Computed outward shift of the neighbours and maximum shift of a host atom across point defects in crystals that contain arsenic

Below are 20 point defects in crystals that contain arsenic with their outward shift of the neighbours and maximum shift of a host atom, as calculated in SevenNet with SevenNet-l3i5.

```
crystal       crystal structure                                             defect  mean outward shift of neighbours (Å)  max. shift of a host atom (Å)
Sc2Ta2GaAs                 F222                       As vacancy, cell of 35 atoms                                   0.0                           0.10
Al3Ga5As8                  P3m1         Ga vacancy (site 3 of 5), cell of 47 atoms                                  -0.3                           0.32
AlGa2As3                   P3m1                Ga-on-Al antisite, cell of 24 atoms                                   0.0                           0.01
Ga3B4As7                    R3m         As vacancy (site 5 of 7), cell of 41 atoms                                  -0.4                           0.52
Ga3InSb2As2                Amm2         Ga vacancy (site 1 of 2), cell of 31 atoms                                  -0.2                           0.25
Ga2SbAs                    Pmm2  Ga-on-As antisite (site 2 of 3), cell of 24 atoms                                   0.0                           0.06
InAs                zinc blende                As-on-In antisite, cell of 32 atoms                                  -0.1                           0.10
Mg6BiSbAs2                 Fmm2        Mg vacancy (10-fold site), cell of 29 atoms                                  -0.1                           0.20
AlAs                zinc blende                Al-on-As antisite, cell of 32 atoms                                   0.1                           0.09
AlGa3Sb3As                  R3m                Sb-on-As antisite, cell of 32 atoms                                   0.1                           0.16
CdSnAs2                    R-3m                As-on-Sn antisite, cell of 28 atoms                                  -0.3                           0.26
AlGaBAs3                   P3m1                       Ga vacancy, cell of 23 atoms                                  -0.3                           0.33
In8As7P                      R3  As-on-In antisite (site 1 of 4), cell of 32 atoms                                  -0.1                           0.30
TaNb5As6                  P-6m2         Nb vacancy (site 2 of 3), cell of 35 atoms                                  -0.1                           0.07
Al2In2AsP3                 Pmm2  In-on-Al antisite (next to 4 P), cell of 32 atoms                                   0.2                           0.16
AlGaInAs3                  Imm2                       Ga vacancy, cell of 29 atoms                                  -0.2                           0.26
Ga6SbAs5                     Cm         As vacancy (site 5 of 5), cell of 23 atoms                                  -0.2                           0.63
Ga2InSb2As                   Cm  In-on-Ga antisite (site 3 of 4), cell of 36 atoms                                   0.1                           0.16
Al2Ga3Sb3As2               Imm2                Sb-on-As antisite, cell of 30 atoms                                   0.1                           0.13
GaInBiAs                    R3m                As-on-Bi antisite, cell of 28 atoms                                  -0.2                           0.19
```

On the whole, the maximum shift of a host atom and the outward shift of the neighbours move in opposite directions: a larger maximum shift of a host atom tends to come with a smaller outward shift of the neighbours. The Sb-on-As antisite in AlGa3Sb3As and the Nb vacancy in TaNb5As6 do not follow this. The maximum shift of a host atom of the Sb-on-As antisite in AlGa3Sb3As is larger (0.16 Å versus 0.07 Å), but its outward shift of the neighbours of 0.1 Å is larger than the -0.1 Å of the Nb vacancy in TaNb5As6. We see this again for the In-on-Al antisite in Al2In2AsP3 compared with the Ga-on-Al antisite in AlGa2As3: the maximum shift of a host atom is 0.16 Å for the In-on-Al antisite in Al2In2AsP3 and 0.01 Å for the Ga-on-Al antisite in AlGa2As3, so the In-on-Al antisite in Al2In2AsP3 has the larger maximum shift of a host atom, but the outward shift of the neighbours of the In-on-Al antisite in Al2In2AsP3 is larger at 0.2 Å versus 0.0 Å.